Results for crystals of space group Pmmn that contain boron: density and volume per atom

For 8 crystals of space group Pmmn that contain boron, the density and volume per atom were calculated with PBE, using VASP 6.6.1. The results are collected in the following table. The column with the mean atomic mass did not come from the calculations but from the formulas.

```
crystal  mean atomic mass (u)  density (g/cm³)  volume per atom (Å³)
SiB                        19             2.71                 11.93
Si3B                       24             2.44                 16.15
BeB2C2                     11             2.32                  7.83
NaB3                       14             2.10                 10.96
ZrB2                       38             5.23                 11.95
BBiO                       79             7.28                 17.94
SiB2                       17             3.13                  8.79
BAs                        43             4.62                 15.41
```

Among the crystals of the table, BBiO had the largest volume per atom, at 17.94 Å³, and BeB2C2 the smallest, at 7.83 Å³. Where the mean atomic mass was higher, the volume per atom was mostly larger too. One exception was ZrB2: its mean atomic mass was higher than that of Si3B (38 u against 24 u), yet its volume per atom, 11.95 Å³, was smaller than the 16.15 Å³ of Si3B.